Using GPAW with local orbitals at the PBEsol level, we calculated the band gaps of 7 crystals that contain oxygen. The table summarizes the results. Before the calculations, each crystal structure was relaxed with r2SCAN. The mean atomic mass is not a calculated result but follows from the chemical formula.

```
crystal   structure  mean atomic mass (u)  band gap (eV)
Sb2O3          Pccn                    58           2.11
CdO       rock salt                    64           0.00
SiO2           Pbca                    20           5.67
YScTa2O8         P2                    52           3.98
HfO2       P4_2/mnm                    70           3.73
GeO2           Pbca                    35           1.95
TaNb3O8        Cmmm                    49           0.00
```

No consistent trend connects the mean atomic mass with the band gap here.